The bulk modulus and longitudinal speed of sound of crystals of space group Pmn2_1

The table brings together 12 crystals of space group Pmn2_1 and their bulk modulus and longitudinal speed of sound, every figure the result of a calculation with PET-OMat-S, run in UPET 0.3.1. These results do not reveal whether each crystal can be produced in practice. A few of them exist only on paper.

| crystal | bulk modulus (GPa) | longitudinal speed of sound (km/s) |
|---|---|---|
| Ga4CdAu | 46.8 | 2.7 |
| Mn2AlBi | 52.0 | 3.2 |
| In2SbAs | 42.2 | 3.7 |
| CuAgAs2S2 | 56.0 | 4.0 |
| Ga2SbAs | 50.9 | 4.3 |
| Sc2SiPb | 69.2 | 4.5 |
| NiPdGe2 | 122.0 | 4.6 |
| HfTiNi2Sn2 | 123.8 | 5.0 |
| Al2SbAs | 57.0 | 5.1 |
| Ni4SiGe3 | 139.6 | 5.3 |
| MgCu2SiS4 | 74.4 | 5.8 |
| Ta2NbCrP4 | 181.1 | 6.1 |

Where the bulk modulus is higher, the longitudinal speed of sound is usually higher as well. The trend is not without exceptions. The bulk modulus of NiPdGe2 is higher than that of Al2SbAs, 122.0 GPa compared with 57.0 GPa, but the longitudinal speed of sound of NiPdGe2 is lower: 4.6 km/s against 5.1 km/s. Moving one element down its group, the bulk modulus falls at every step: Al2SbAs 57.0 GPa, Ga2SbAs 50.9 GPa, In2SbAs 42.2 GPa. The bulk modulus spans the range from 42.2 GPa for In2SbAs to 181.1 GPa for Ta2NbCrP4.